**On the change in volume per atom and distance to the site's neighbours of point defects in crystals that contain silicon**

For 13 point defects in crystals that contain silicon, the change in volume per atom and distance to the site's neighbours were computed with the unnamed code using HSE06. The values are collected in the table below.

| crystal | crystal structure | defect | change in volume (%) | mean distance to neighbours (Å) |
|---|---|---|---|---|
| Ta5Si3 | I4/mcm | In-doped, cell of 32 atoms | 1.662 | 2.852 |
| Sc5Si3 | P6_3/mcm | Hf-doped, cell of 48 atoms | −0.177 | 2.830 |
| NiSi2 | fluorite | Pb-doped, cell of 48 atoms | 5.522 | 2.702 |
| WSi2 | I4/mmm | Al-doped, cell of 27 atoms | 0.923 | 2.648 |
| ThOsSi3 | I4mm | 6.67% Ge | 0.572 | 2.633 |
| CoSi2 | fluorite | In-doped, cell of 48 atoms | 3.161 | 2.615 |
| Ni3Si | Cu3Au type | Sb-doped, cell of 32 atoms | 2.521 | 2.539 |
| Ir3Si | I4/mcm | 25% Ge | 1.024 | 2.536 |
| Zr3SiGe2N8 | Imm2 | In-doped, cell of 28 atoms | 0.594 | 2.242 |
| Si3Ge3SnC | Pmm2 | 16.7% Al | 0.681 | 2.163 |
| HfSiC2 | P-4m2 | B-doped, cell of 32 atoms | 0.916 | 2.160 |
| SiC | zinc blende | Mg-doped, cell of 54 atoms | 1.318 | 2.098 |
| SiO2 | C2/c | Ge-doped, cell of 24 atoms | 2.223 | 1.726 |

Of the crystals listed, In-doped Ta5Si3 has the largest distance to the site's neighbours, at 2.852 Å, and Ge-doped SiO2 the smallest, at 1.726 Å. Across these crystals, distance to the site's neighbours and change in volume per atom appear to vary independently of one another.